This table holds defect formation energy and maximum shift of a host atom for 9 silicon interstitials in crystals that contain silicon, all calculated in SevenNet at the SevenNet-l3i5 level.

```json
[
  {"crystal": "Ni2Si", "crystal structure": "antifluorite", "defect": "Si interstitial, cell of 25 atoms", "defect formation energy (eV)": 1.132, "max. shift of a host atom (Å)": 0.1},
  {"crystal": "Si", "crystal structure": "diamond", "defect": "Si interstitial, cell of 55 atoms", "defect formation energy (eV)": 3.514, "max. shift of a host atom (Å)": 0.1},
  {"crystal": "ZrSiC2", "crystal structure": "R3m", "defect": "Si interstitial, cell of 65 atoms", "defect formation energy (eV)": -3.058, "max. shift of a host atom (Å)": 0.3},
  {"crystal": "PtSi", "crystal structure": "Pnma", "defect": "Si interstitial, cell of 33 atoms", "defect formation energy (eV)": 3.634, "max. shift of a host atom (Å)": 0.3},
  {"crystal": "CoNi3Si8", "crystal structure": "Pm-3m", "defect": "Si interstitial, cell of 25 atoms", "defect formation energy (eV)": 3.034, "max. shift of a host atom (Å)": 0.4},
  {"crystal": "Mg4SiGeO8", "crystal structure": "P3m1", "defect": "Si interstitial, cell of 29 atoms", "defect formation energy (eV)": 3.031, "max. shift of a host atom (Å)": 0.5},
  {"crystal": "Ga2SiO5", "crystal structure": "Pnma", "defect": "Si interstitial, cell of 33 atoms", "defect formation energy (eV)": 3.810, "max. shift of a host atom (Å)": 1.0},
  {"crystal": "YScSi2O7", "crystal structure": "C2/m", "defect": "Si interstitial, cell of 45 atoms", "defect formation energy (eV)": 4.238, "max. shift of a host atom (Å)": 1.1},
  {"crystal": "SiO2", "crystal structure": "C2", "defect": "Si interstitial, cell of 25 atoms", "defect formation energy (eV)": 11.492, "max. shift of a host atom (Å)": 1.8}
]
```

In most pairs of crystals, the one with the higher defect formation energy also has the larger maximum shift of a host atom. Compare the Si interstitial in PtSi and the Si interstitial in Mg4SiGeO8: defect formation energy is 3.634 eV and 3.031 eV, maximum shift of a host atom is 0.3 Å and 0.5 Å. So the Si interstitial in PtSi has the higher defect formation energy but the smaller maximum shift of a host atom. Mean maximum shift of a host atom: 1.1 Å for the 4 crystals that contain oxygen, 0.2 Å for the rest.

The defects are treated as neutral, with energies for atom exchange against the pure elements.